Formation energy, density and mean nearest-neighbour distance for crystals that contain titanium

I calculated the formation energy, density and mean nearest-neighbour distance of 10 crystals that contain titanium with PBEsol, using VASP, and put the results in the table below.

```
crystal	structure	formation energy (eV/atom)	density (g/cm³)	mean nearest-neighbour distance (Å)
HfTiSi2Ge2	P2	-0.56	7.58	2.59
TiTaNbRu3	Amm2	-0.41	11.52	2.63
Ti3PbO8	Cmmm	-2.55	5.90	1.97
SrCaTiNbO6	Pmmm	-3.10	4.95	2.13
Ti7C2N5	C2/m	-1.69	5.38	2.10
Ti2Nb2PdSi3	Pmmm	-0.55	6.63	2.61
Ti2TaNbV2N6	C2	-1.44	8.11	2.07
BaZrTi2O7	Imma	-3.15	5.41	2.01
HfTiTa2Si8	P2	-0.60	7.74	2.55
TiRh2W	P4/mmm	-0.42	12.58	2.71
```

I get the highest density for TiRh2W, 12.58 g/cm³, and the lowest density for SrCaTiNbO6, 4.95 g/cm³. As a rough trend, the entries with a higher density also have a higher formation energy. One case that doesn't fit is Ti2TaNbV2N6 compared with Ti2Nb2PdSi3. The density of Ti2TaNbV2N6 is 8.11 g/cm³ and that of Ti2Nb2PdSi3 is 6.63 g/cm³, but the formation energy of Ti2TaNbV2N6 (-1.44 eV/atom) is lower than the -0.55 eV/atom of Ti2Nb2PdSi3. I find almost equal density values for Ti7C2N5 and BaZrTi2O7, 5.38 g/cm³ and 5.41 g/cm³, but a clear gap in the formation energy, -1.69 eV/atom against -3.15 eV/atom.